## A computational survey of density of states near the Fermi level and work function in films with (10-10) faces

The table below summarises the density of states near the Fermi level and work function of 17 films with (10-10) faces. All values were obtained from RPBE calculations performed in VASP. Structural relaxation was carried out beforehand at the PBEsol level.

| crystal | crystal structure | film | DOS within 0.2 eV of the Fermi level (states/eV per atom) | work function (eV) |
|---|---|---|---|---|
| ZnAu(10-10) | NiAs type | 6.8 Å | 0.30 | 3.939 |
| AlAg(10-10) | R-3m | 6.7 Å | 0.31 | 4.145 |
| MoC(10-10) | – | 8 Å, C at the surface | 0.40 | 4.357 |
| AlCu2Sn(10-10) | – | 7 Å, Al at the surface | 0.44 | 4.075 |
| Cu2AuSn(10-10) | – | 7 Å, Au at the surface | 0.45 | 4.591 |
| CuSn(10-10) | – | 7 Å, Sn at the surface | 0.52 | 4.054 |
| Mo3AsC2(10-10) | – | 8 Å, As at the surface | 0.72 | 4.778 |
| Nb4V2C3(10-10) | – | 8 Å, V at the surface | 0.74 | 3.267 |
| Nb4Mo2C3(10-10) | – | 8 Å, Mo at the surface | 0.78 | 3.549 |
| Nb2C(10-10) | – | 8 Å, Nb at the surface | 0.86 | 3.119 |
| Ta2Nb4C3(10-10) | – | 8 Å, Ta at the surface | 0.93 | 3.543 |
| RuRe(10-10) | R-3m | 6.3 Å | 1.01 | 4.416 |
| IrMo(10-10) | R-3m | 6.3 Å | 1.06 | 4.457 |
| NiCu(10-10) | R-3m | 4.3 Å | 1.10 | 4.578 |
| TaCu2Sn(10-10) | – | 7 Å, Ta at the surface | 1.11 | 4.494 |
| Zr(10-10) | hcp | 11.0 Å | 1.35 | 3.674 |
| Pd(10-10) | P6_3/mmc | 7.1 Å | 2.34 | 5.034 |

Of the crystals considered, Pd(10-10) has the highest density of states near the Fermi level, at 2.34 states/eV per atom, whereas ZnAu(10-10) has the lowest, at 0.30 states/eV per atom. Comparison of the density of states near the Fermi level with the work function reveals no consistent trend across these crystals.